## Mean nearest-neighbour distances of crystals that contain fluorine

For 18 crystals that contain fluorine, the mean nearest-neighbour distances were obtained from SevenNet-0+D3(BJ) calculations carried out in SevenNet, and the results are compiled below. The mean atomic mass column is determined by the formula of each crystal, not by the calculations.

| crystal | mean nearest-neighbour distance (Å) | mean atomic mass (u) |
|---|---|---|
| LiBF4 (Cmcm) | 1.507 | 15.62 |
| KNaF2 (R-3m) | 2.444 | 25.02 |
| SrCa2SnF8 (P4mm) | 2.242 | 36.54 |
| AgHF2 (R-3m) | 1.473 | 36.72 |
| Rb2MgF4 (I4/mmm) | 2.257 | 38.75 |
| BiAsF10 (P4/m) | 1.901 | 39.49 |
| BaCaF4 (R-3m) | 2.438 | 42.23 |
| LiLuF4 (I4_1/a) | 1.951 | 42.98 |
| KPbCO3F (P-6m2) | 1.850 | 46.47 |
| BaSrF4 (R-3m) | 2.563 | 50.16 |
| SrZnPF (P4/nmm) | 2.478 | 50.74 |
| RbF (rock salt) | 2.830 | 52.23 |
| BaSnF4 (P4/nmm) | 2.344 | 55.34 |
| SrZnAsF (P4/nmm) | 2.524 | 61.73 |
| Ag3Cl2F (I4/mmm) | 2.492 | 68.92 |
| Cs2HgF4 (I4/mmm) | 2.483 | 77.49 |
| BaIF (P4/nmm) | 3.000 | 94.41 |
| Cs3TeF (Pm-3m) | 3.148 | 109.07 |

The upper end of the mean nearest-neighbour distance range is occupied by Cs3TeF (3.148 Å) and the lower end by AgHF2 (1.473 Å). Crystals with a larger mean nearest-neighbour distance tend to show a higher mean atomic mass as well. One counterexample is found in KNaF2, whose mean nearest-neighbour distance is larger than that of KPbCO3F (2.444 Å against 1.850 Å) while its mean atomic mass is lower (25.02 u against 46.47 u). A close match in mean nearest-neighbour distance between KNaF2 (2.444 Å) and Cs2HgF4 (2.483 Å) is not reflected in the mean atomic mass, which amounts to 25.02 u and 77.49 u, respectively.